# Computed mean nearest-neighbour distance and minimum direct gap of crystals that contain oxygen

Listed below are 15 crystals that contain oxygen together with their mean nearest-neighbour distance and minimum direct gap. The values come from WC calculations performed in SIESTA 5.4.2. The mean atomic mass column follows from the formula of each crystal and is included for reference.

```
crystal     structure  mean nearest-neighbour distance (Å)  minimum direct gap (eV)  mean atomic mass (u)
LiCu7O4          P2/m                                1.816                      0.9                    43
HgSO4           F-43m                                1.610                      2.0                    49
Ti2GeO6          C222                                1.782                      3.7                    29
ZrHf2SiO8          Pm                                1.952                      2.6                    50
SnSiO4          P-3m1                                1.748                      1.3                    35
Ba2TiO4        I4/mmm                                2.199                      2.0                    55
Ga2O3            Cmcm                                1.980                      1.2                    37
HfO2             I4/m                                1.975                      4.6                    70
Zn2GaIn3O8       R-3m                                2.050                      1.4                    48
SnPbO3           P4mm                                2.149                      1.6                    75
Ba2TiSiO6       Fm-3m                                2.055                      2.3                    45
Sr2HfSnO6        I4/m                                2.166                      3.9                    57
WSnO5            I4mm                                1.861                      1.8                    55
CdTiO3            R-3                                1.952                      3.1                    42
ZrO2           rutile                                2.099                      3.5                    41
```

The minimum direct gaps range from 0.9 eV for LiCu7O4 to 4.6 eV for HfO2. Comparing the mean atomic mass with the minimum direct gap across the table reveals no consistent pattern.